The following table reports the defect formation energy and maximum gap near the Fermi level of 10 oxygen vacancies in crystals that contain oxygen. All values were computed at the PBEsol level with GPAW 26.7.0.

| crystal | crystal structure | defect | defect formation energy (eV) | max. gap near the Fermi level (eV) |
|---|---|---|---|---|
| Ba2LaTaO6 | C2/m | O vacancy (4-fold site), cell of 29 atoms | 6.44 | 3.0 |
| ZrO2 | P2_1/c | O vacancy (3-fold site), cell of 23 atoms | 6.30 | 2.9 |
| HfTiO4 | P2_1 | O vacancy (site 1 of 4), cell of 23 atoms | 5.62 | 2.3 |
| ScTaPb2O6 | Amm2 | O vacancy (next to 1 Pb, 1 Sc and 1 Ta), cell of 29 atoms | 5.13 | 1.2 |
| Mg3Zn2CdO6 | Cm | O vacancy (site 1 of 6), cell of 23 atoms | 4.86 | 1.0 |
| RbKSn2O3 | R-3m | O vacancy, +1% biaxial strain in the (0001) plane, cell of 27 atoms | 4.06 | 0.3 |
| Zn2Sn3O8 | P6_3mc | O vacancy (next to 3 Sn), cell of 25 atoms | 3.88 | 0.7 |
| AlInO3 | R32 | O vacancy (next to 2 Al and 2 In), cell of 39 atoms | 3.57 | 2.1 |
| MgSO4 | Cmcm | O vacancy (3-fold site), cell of 35 atoms | 3.56 | 4.8 |
| TiSnPb2O6 | Amm2 | O vacancy (site 5 of 5), cell of 29 atoms | 2.78 | 2.0 |

The maximum gap near the Fermi level and the defect formation energy appear to be unrelated in this table. Only neutral defects are treated, and their energies are referenced to the pure elements, with which atoms are exchanged.